## Band gap and mean nearest-neighbour distance of crystals that contain arsenic

The band gap and mean nearest-neighbour distance given here for 12 crystals that contain arsenic are calculated values, obtained with PBEsol+D3 in SIESTA. The mean atomic mass is not a result of the calculations but follows from the chemical formula.

| crystal | mean atomic mass (u) | band gap (eV) | mean nearest-neighbour distance (Å) |
|---|---|---|---|
| In3AsP2 (C222_1) | 80 | 0.39 | 2.561 |
| AlIn4SbAsP3 (P1) | 78 | 0.69 | 2.500 |
| In3AsP2 (I-4m2) | 80 | 0.36 | 2.566 |
| GaIn3Bi2As2 (P-4m2) | 123 | 0.00 | 2.692 |
| La2AsN (P4/mmm) | 92 | 0.00 | 2.856 |
| GaBAs2 (R3m) | 58 | 0.47 | 2.180 |
| Ga2SbAs (P3m1) | 84 | 0.00 | 2.513 |
| Ga2InAs3 (P6_3mc) | 80 | 0.00 | 2.488 |
| BaLi2MgAsPO8 (P3) | 29 | 4.21 | 1.798 |
| Ca2AsCl (R-3m) | 48 | 1.27 | 2.884 |
| Ca2AsI (R-3m) | 70 | 1.43 | 2.971 |
| In2SbAs (P3m1) | 107 | 0.00 | 2.687 |

Crystals with a larger band gap tend to have a lower mean atomic mass. The tendency is not followed by AlIn4SbAsP3 and GaBAs2. Although the band gap of AlIn4SbAsP3 is larger (0.69 eV against 0.47 eV), its mean atomic mass is higher than that of GaBAs2 (78 u against 58 u).